Values of bulk modulus and volume per atom for 10 crystals of space group I4/mmm are given below. They were computed with the unnamed plane-wave code using PBEsol.

```
crystal     bulk modulus (GPa)  volume per atom (Å³)
LaPt2Si2                   142                  17.9
Al4CuMo                    111                  17.3
Al4CuW                     116                  17.5
Ga7In                       57                  18.8
Ce2CuO4                    159                  12.9
Y2CuO4                     159                  12.1
Al4CoNiRu2                 197                  12.4
TiAl4Cu                     83                  18.2
Sc2InN3                    199                  11.6
TaNi2Si2                   218                  12.6
```

Of all entries, TaNi2Si2 has the highest bulk modulus, at 218 GPa, and Ga7In the lowest, at 57 GPa. Crystals with a larger volume per atom tend to have a lower bulk modulus. The tendency does not hold for LaPt2Si2 compared with Al4CuMo. Although LaPt2Si2 has the larger volume per atom (17.9 Å³, against 17.3 Å³ for Al4CuMo), its bulk modulus of 142 GPa is higher than the 111 GPa of Al4CuMo.